### Computed volume per atom, formation energy, minimum direct gap and effective hole mass across crystals that contain fluorine

The table lists the volume per atom, formation energy, minimum direct gap and effective hole mass of 10 crystals that contain fluorine, calculated with rVV10 in the unnamed plane-wave code.

```json
[
  {"crystal": "PTeH2C8F3 (P-1)", "volume per atom (Å³)": 13.4, "formation energy (eV/atom)": -0.2765, "minimum direct gap (eV)": 1.1, "hole mass (mₑ)": 1.383},
  {"crystal": "PH2SeC8F3 (P-1)", "volume per atom (Å³)": 12.7, "formation energy (eV/atom)": -0.3114, "minimum direct gap (eV)": 1.4, "hole mass (mₑ)": 2.326},
  {"crystal": "PH2C8SF3 (P-1)", "volume per atom (Å³)": 12.3, "formation energy (eV/atom)": -0.3625, "minimum direct gap (eV)": 1.6, "hole mass (mₑ)": 2.539},
  {"crystal": "ZnH10C10N2F4 (P2_1/c)", "volume per atom (Å³)": 9.6, "formation energy (eV/atom)": -0.5714, "minimum direct gap (eV)": 2.7, "hole mass (mₑ)": 4.022},
  {"crystal": "BiTeF (P6_3mc)", "volume per atom (Å³)": 27.8, "formation energy (eV/atom)": -1.1672, "minimum direct gap (eV)": 1.2, "hole mass (mₑ)": 0.411},
  {"crystal": "Pb4NClF4 (Cm)", "volume per atom (Å³)": 22.3, "formation energy (eV/atom)": -1.4776, "minimum direct gap (eV)": 1.9, "hole mass (mₑ)": 3.298},
  {"crystal": "GeSnF4 (P2_1)", "volume per atom (Å³)": 16.5, "formation energy (eV/atom)": -2.3284, "minimum direct gap (eV)": 4.1, "hole mass (mₑ)": 3.012},
  {"crystal": "GeSnPb2F8 (P4mm)", "volume per atom (Å³)": 15.8, "formation energy (eV/atom)": -2.4091, "minimum direct gap (eV)": 3.4, "hole mass (mₑ)": 3.413},
  {"crystal": "La2SeCl2F2 (R-3m)", "volume per atom (Å³)": 22.9, "formation energy (eV/atom)": -3.1651, "minimum direct gap (eV)": 2.5, "hole mass (mₑ)": 0.975},
  {"crystal": "Ba2GeSnF8 (P4mm)", "volume per atom (Å³)": 16.7, "formation energy (eV/atom)": -3.2196, "minimum direct gap (eV)": 3.5, "hole mass (mₑ)": 3.178}
]
```

Crystals with a higher formation energy tend to have a smaller minimum direct gap. The tendency does not hold for PH2C8SF3 and BiTeF. Although PH2C8SF3 has the higher formation energy, -0.3625 eV/atom compared with -1.1672 eV/atom, its minimum direct gap of 1.6 eV is larger than the 1.2 eV of BiTeF. The tendency also fails for ZnH10C10N2F4 relative to Pb4NClF4. With a higher formation energy of -0.5714 eV/atom compared with -1.4776 eV/atom, ZnH10C10N2F4 nevertheless shows a larger minimum direct gap, 2.7 eV against 1.9 eV. The mean minimum direct gap is 3.7 eV among the 3 crystals that contain germanium and 1.8 eV among the others.